## The maximum shift of a host atom, outward shift of the neighbours and defect formation energy of fluorine vacancies

The table lists the maximum shift of a host atom, outward shift of the neighbours and defect formation energy of 7 fluorine vacancies. The values were calculated with SevenNet-l3i5 in SevenNet.

```
crystal  crystal structure                                                                 defect  max. shift of a host atom (Å)  mean outward shift of neighbours (Å)  defect formation energy (eV)
CuSnF6                 P-1                              F vacancy (site 3 of 3), cell of 31 atoms                          0.548                                 0.041                          2.99
PaNa3F8             I4/mmm                                            F vacancy, cell of 23 atoms                          0.372                                −0.047                          4.24
BaZnPF              P4/nmm                                            F vacancy, cell of 31 atoms                          0.169                                 0.008                          5.15
LaOF                  R-3m                                            F vacancy, cell of 23 atoms                          0.084                                −0.032                          6.23
AlF3             ReO3 type                                            F vacancy, cell of 31 atoms                          0.065                                 0.054                          6.42
Cs2ClF                R-3m  F vacancy, −1.2% biaxial strain in the (0001) plane, cell of 27 atoms                          0.203                                 0.197                          3.94
CaAlF5                C2/c                              F vacancy (site 1 of 3), cell of 27 atoms                          0.129                                 0.129                          6.03
```

The defect formation energy of the F vacancy in AlF3 is 6.42 eV. This is the highest value in the table. The defect formation energy of the F vacancy in CuSnF6 is the lowest, at 2.99 eV. The table shows a tendency. The higher the defect formation energy, the smaller the maximum shift of a host atom, in most cases. The tendency does not hold for the F vacancy in PaNa3F8 and the F vacancy in Cs2ClF. The defect formation energy of the F vacancy in PaNa3F8 is higher: 4.24 eV against 3.94 eV. But its maximum shift of a host atom is larger: 0.372 Å against 0.203 Å. The defect energies assume neutral defects. Atoms are exchanged with the pure elements.